Crystals of space group R-3m: calculated maximum zone-centre phonon frequency without LO shift and longitudinal speed of sound

Below are 8 crystals of space group R-3m with their maximum zone-centre phonon frequency without LO shift and longitudinal speed of sound, as calculated using SIESTA 5.4.2 with LDA.

| crystal | max. phonon at Γ, no LO shift (cm⁻¹) | longitudinal speed of sound (km/s) |
|---|---|---|
| Sc2CN | 627.1 | 9.0 |
| BaZrN2 | 577.1 | 6.5 |
| ZrPbN2 | 559.5 | 5.8 |
| Ge2SeS | 208.0 | 5.2 |
| CsCd4P3 | 292.0 | 4.0 |
| Sb2Te3 | 169.4 | 3.7 |
| LiYTe2 | 238.2 | 3.7 |
| Sb | 141.7 | 3.6 |

At the top of the longitudinal speed of sound range sits Sc2CN with 9.0 km/s. At the bottom is Sb with 3.6 km/s. By and large, maximum zone-centre phonon frequency without LO shift increases along with longitudinal speed of sound across these crystals. Against the tendency, Ge2SeS shows a higher longitudinal speed of sound than CsCd4P3 (5.2 km/s vs. 4.0 km/s), while its maximum zone-centre phonon frequency without LO shift is lower (208.0 cm⁻¹ vs. 292.0 cm⁻¹). Mean longitudinal speed of sound: 7.1 km/s for the 3 crystals that contain nitrogen, 4.0 km/s for all others.